Below are calculated outward shift of the neighbours and gap between filled and empty levels for 15 point defects in crystals that contain oxygen. Method: LDA, program: SIESTA.

\begin{tabular}{lrrrr}
\hline
crystal & crystal structure & defect & mean outward shift of neighbours (Å) & gap between filled and empty levels (eV) \\
\hline
SiO2 & P4\_2/mnm & O vacancy, cell of 23 atoms & -0.06 & 3.7 \\
SiGeO4 & Cmmm & Si-on-Ge antisite, −2.25\% biaxial strain in the (001) plane, cell of 24 atoms & -0.07 & 3.2 \\
Zn4SiGeO8 & I-4 & O vacancy (next to 1 Si), cell of 27 atoms & -0.14 & 2.8 \\
MgZn2O3 & Cmc2\_1 & O vacancy (site 3 of 3), cell of 23 atoms & -0.20 & 2.0 \\
Zn3GeO4 & R3m & Zn vacancy (3-fold site), cell of 31 atoms & 0.02 & 0.8 \\
ScTaO4 & Pc & O vacancy (site 2 of 4), cell of 23 atoms & 0.01 & 0.6 \\
WMoO4 & P-6m2 & O vacancy (next to 3 W), cell of 23 atoms & -0.01 & 0.2 \\
ZrO2 & Ccce & Zr vacancy, +2\% biaxial strain in the (110) plane, cell of 23 atoms & 0.34 & 0.1 \\
Mg2ZnCdO4 & P3m1 & Zn vacancy, cell of 31 atoms & 0.15 & 0.0 \\
Ba3Zr2O7 & I4/mmm & O vacancy (site 2 of 3), cell of 23 atoms & 0.04 & 0.0 \\
K2SnO3 & Pnma & K vacancy, cell of 23 atoms & 0.14 & 0.0 \\
Li3ClO & Pm-3m & Cl vacancy, cell of 39 atoms & -0.01 & 0.0 \\
MgZnO2 & Cm & Mg vacancy (site 1 of 3), cell of 23 atoms & 0.22 & 0.0 \\
WO3 & P4/nmm & O vacancy (next to 2 W), −0.8\% biaxial strain in the (001) plane, cell of 31 atoms & 0.13 & 0.0 \\
HfSnO4 & Cmmm & Sn vacancy, cell of 23 atoms & 0.17 & 0.0 \\
\hline
\end{tabular}

The largest outward shift of the neighbours belongs to the Zr vacancy in ZrO2 (0.34 Å), the smallest to the O vacancy in MgZn2O3 (-0.20 Å). There is a rough inverse trend. A larger outward shift of the neighbours usually comes with a smaller gap between filled and empty levels.

Compare the Zr vacancy in ZrO2 and the O vacancy in Ba3Zr2O7: the Zr vacancy in ZrO2 has an outward shift of the neighbours of 0.34 Å and the O vacancy in Ba3Zr2O7 one of 0.04 Å, so the Zr vacancy in ZrO2 has the larger outward shift of the neighbours. Its gap between filled and empty levels is larger, though: 0.1 eV for the Zr vacancy in ZrO2, 0.0 eV for the O vacancy in Ba3Zr2O7. 3 of the crystals contain silicon. Their outward shift of the neighbours averages -0.09 Å, while the others come to 0.08 Å.